How films that contain yttrium compare in ionisation energy, minimum direct gap and mean nearest-neighbour distance

The table below lists the ionisation energy, minimum direct gap and mean nearest-neighbour distance of 10 films that contain yttrium, all calculated with r2SCAN+rVV10 in the unnamed plane-wave code.

```
crystal        crystal structure   film  ionisation energy (eV)  minimum direct gap (eV)  mean nearest-neighbour distance (Å)
YPO4(110)               I4_1/amd  7.3 Å                     7.6                    5.243                                 1.67
Ba2YNbO6(110)              Fm-3m  9.0 Å                     5.5                    2.624                                 2.15
LaY4N5(11-20)               R-3m  7.0 Å                     2.8                    1.148                                 2.24
YVO4(101)                 I4_1/a  4.6 Å                     7.3                    3.994                                 1.79
Y2O3(0001)                  R-3c  7.6 Å                     4.3                    3.548                                 2.15
YScInN3(110)                I4mm  7.0 Å                     3.8                    1.198                                 2.25
LaY3O6(11-20)               P3m1  3.7 Å                     4.7                    3.351                                 2.14
YPtSb(110)          half-Heusler  4.6 Å                     3.5                    0.184                                 2.68
YTaO4(110)                  C2/c  4.7 Å                     6.5                    4.951                                 1.93
Y2Si2O7(110)                C2/m  5.4 Å                     6.3                    4.283                                 1.73
```

The largest mean nearest-neighbour distance in the table belongs to YPtSb(110), at 2.68 Å, and the smallest mean nearest-neighbour distance to YPO4(110), at 1.67 Å. Sorting the table by minimum direct gap reveals a broad trend: crystals with a larger minimum direct gap mostly have a smaller mean nearest-neighbour distance. The rule does not hold for every pair. Y2O3(0001) has a larger minimum direct gap than LaY3O6(11-20) (3.548 eV against 3.351 eV), yet a larger mean nearest-neighbour distance (2.15 Å against 2.14 Å).